# Ionisation energy, mean nearest-neighbour distance, minimum direct gap and surface energy of films that contain nitrogen

Below are the ionisation energy, mean nearest-neighbour distance, minimum direct gap and surface energy for 11 films that contain nitrogen. I computed every value with r2SCAN in the unnamed plane-wave code.

| crystal | crystal structure | film | ionisation energy (eV) | mean nearest-neighbour distance (Å) | minimum direct gap (eV) | surface energy (J/m²) |
|---|---|---|---|---|---|---|
| AlBN2(010) | Pmc2_1 | 10.1 Å | 5.4 | 1.656 | 2.636 | 3.04 |
| AlGaAsN(11-20) | P3m1 | 5.4 Å | 5.3 | 1.994 | 1.153 | 0.45 |
| GaN(110) | zinc blende | 8.1 Å | 5.9 | 1.899 | 2.010 | 2.03 |
| Sc4AlN5(100) | I4/m | 13.9 Å | 3.8 | 2.098 | 1.171 | 1.82 |
| YSc2N3(001) | Cmcm | 7.0 Å | 3.4 | 2.210 | 0.764 | 1.16 |
| InN(10-10) | wurtzite | 6.2 Å | 5.3 | 2.070 | 0.779 | 1.35 |
| TaZn2N3(100) | Cmc2_1 | 14.6 Å | 5.8 | 1.941 | 2.773 | 1.12 |
| NbN(110) | I4_1md | 9.3 Å | 3.0 | 2.149 | 0.456 | 2.95 |
| ScAlN2(110) | P4/mmm | 10.7 Å | 3.7 | 2.079 | 1.737 | 1.11 |
| YSc2In2N5(010) | Imm2 | 9.2 Å | 4.0 | 2.263 | 1.393 | 1.05 |
| YGaIn2N4(010) | Cm | 3.6 Å | 4.3 | 1.954 | 1.778 | 1.14 |

I get the smallest minimum direct gap for NbN(110) (0.456 eV) and the largest minimum direct gap for TaZn2N3(100) (2.773 eV). On the whole the minimum direct gap falls as the mean nearest-neighbour distance rises, with some exceptions. Compare YSc2In2N5(010) and InN(10-10). The mean nearest-neighbour distance of YSc2In2N5(010) is larger (2.263 Å against 2.070 Å), and still its minimum direct gap is larger (1.393 eV against 0.779 eV). ScAlN2(110) and AlGaAsN(11-20) likewise do not fit. I get a larger mean nearest-neighbour distance for ScAlN2(110) (2.079 Å) than for AlGaAsN(11-20) (1.994 Å), and still the minimum direct gap of ScAlN2(110) (1.737 eV) is larger than that of AlGaAsN(11-20) (1.153 eV).